Survey of crystals of three elements: density and volume per atom

This table gives calculated density and volume per atom for 12 crystals of three elements. The method is PBE+D3(BJ), and the program is CP2K. Unlike the other columns, the mean atomic mass comes from the chemical formula, not from the calculations.

| crystal | structure | mean atomic mass (u) | density (g/cm³) | volume per atom (Å³) |
|---|---|---|---|---|
| Ca3SiO | Imma | 32.86 | 2.64 | 20.64 |
| AlPN2 | P-4m2 | 21.49 | 3.29 | 10.85 |
| AlBN2 | Cm | 16.45 | 3.38 | 8.08 |
| BAsO4 | I-4 | 24.95 | 3.61 | 11.48 |
| InCuF4 | C2/m | 42.39 | 4.87 | 14.45 |
| SnSiO3 | Cm | 38.96 | 4.90 | 13.21 |
| GaIn3Se4 | Pm | 91.26 | 5.36 | 28.27 |
| GaIn3As4 | R3m | 89.23 | 5.41 | 27.38 |
| GaAlSb2 | R-3m | 85.06 | 6.01 | 23.49 |
| SrCd2Sb2 | P-3m1 | 111.19 | 6.13 | 30.12 |
| Hg4Se3S | P-43m | 133.92 | 7.71 | 28.83 |
| InCu2Ag | Pm | 87.45 | 9.50 | 15.28 |

The volume per atom and the mean atomic mass tend to rise together: a larger volume per atom usually comes with a higher mean atomic mass. Ca3SiO and InCuF4 go against the tendency. With 20.64 Å³ against 14.45 Å³, the volume per atom of Ca3SiO is larger, while its mean atomic mass, 32.86 u, is lower than that of InCuF4, 42.39 u.